Maximum atomic spin moment and maximum gap near the Fermi level for point defects in crystals that contain zinc

The data set covers 7 point defects in crystals that contain zinc. Their maximum atomic spin moment and maximum gap near the Fermi level are computed values, from HISS calculations run in the unnamed code. The crystal structures had been relaxed beforehand with r2SCAN, not with the method used for these calculations.

| crystal | crystal structure | defect | max. spin moment of an atom (μB) | max. gap near the Fermi level (eV) |
|---|---|---|---|---|
| ZnGeO3 | Pnma | Ga-doped, cell of 40 atoms | 0.224 | 4.7 |
| ZnSe | zinc blende | middle pair of Fe dopants, cell of 54 atoms | 3.586 | 2.8 |
| ZnMoO4 | – | B-doped, sheet, cell of 36 atoms | 0.531 | 2.6 |
| Zn2Cd2SeS3 | R3m | Cd vacancy (site 1 of 2), cell of 31 atoms | 0.392 | 2.2 |
| Cu2ZnSnS4 | I-4 | W-doped, cell of 32 atoms | 1.251 | 1.6 |
| Cu2ZnSnSe4 | I-4 | Re-doped, cell of 40 atoms | 0.692 | 1.2 |
| Ba3ZnN2O | P4/mmm | Ge-doped, cell of 28 atoms | 0.207 | 1.0 |

Across these entries, maximum gap near the Fermi level does not follow maximum atomic spin moment in any obvious way. Across the set, maximum gap near the Fermi level ranges from 1.0 eV for Ge-doped Ba3ZnN2O to 4.7 eV for Ga-doped ZnGeO3.